The table below gives lattice parameter c, mean nearest-neighbour distance, density and band gap for 6 crystals of space group Pm that contain oxygen, calculated with LDA using Quantum ESPRESSO 7.5.

```
crystal	c (Å)	mean nearest-neighbour distance (Å)	density (g/cm³)	band gap (eV)
SiGePb2O8	9.5178	1.9128	8.146	0.345
TaNbV2O8	9.2752	1.9088	6.633	0.000
ZrHfTi2O8	9.1925	1.8706	3.730	3.384
ZrTi3O8	9.1219	1.8424	2.942	3.003
ZrMoO5	6.3607	1.8709	4.844	0.604
Pb2SeSO6	6.3167	1.7993	7.197	3.010
```

The mean nearest-neighbour distance and the band gap mostly move in opposite directions: a larger mean nearest-neighbour distance usually comes with a smaller band gap. Compare SiGePb2O8 with TaNbV2O8. Although SiGePb2O8 has the larger mean nearest-neighbour distance (1.9128 Å, against 1.9088 Å), its band gap of 0.345 eV is larger than the 0.000 eV of TaNbV2O8. ZrHfTi2O8 has the largest band gap in the table, at 3.384 eV. The smallest band gap belongs to TaNbV2O8, at 0.000 eV.